### Minimum direct gaps for crystals that contain oxygen

Calculated values (HSE06, the unnamed code) of the minimum direct gaps are tabulated for 12 crystals that contain oxygen. Prior to these calculations, all structures had been relaxed with r2SCAN. The mean atomic mass is not a calculated result. It follows from the formula.

| crystal | minimum direct gap (eV) | mean atomic mass (u) |
|---|---|---|
| HfWO5 (I4mm) | 2.99 | 63.2 |
| HfSn3O8 (C222) | 4.28 | 55.2 |
| Be4Te3O (P-43m) | 0.58 | 54.4 |
| AgNbO3 (Fd-3m) | 3.13 | 49.8 |
| BaSrTi2O6 (P4/mmm) | 3.31 | 41.7 |
| KLaTiO4 (P4/nmm) | 4.25 | 41.4 |
| ZrO2 (P4_2/nmc) | 5.80 | 41.1 |
| HfTi3O8 (C222) | 3.81 | 37.5 |
| Ga2O3 (R-3c) | 4.87 | 37.5 |
| Y2Ti2O7 (Fd-3m) | 4.51 | 35.0 |
| ZnSiO3 (R-3) | 6.19 | 28.3 |
| Sc2SiGeO7 (Cm) | 6.63 | 27.5 |

- The minimum direct gap and the mean atomic mass tend to move in opposite directions.
- HfSn3O8 and BaSrTi2O6 run against this. HfSn3O8 has the larger minimum direct gap (4.28 eV against 3.31 eV), but its mean atomic mass, 55.2 u, is higher than the 41.7 u of BaSrTi2O6.
- Of all entries, the minimum direct gap is largest for Sc2SiGeO7, at 6.63 eV, and smallest for Be4Te3O, at 0.58 eV.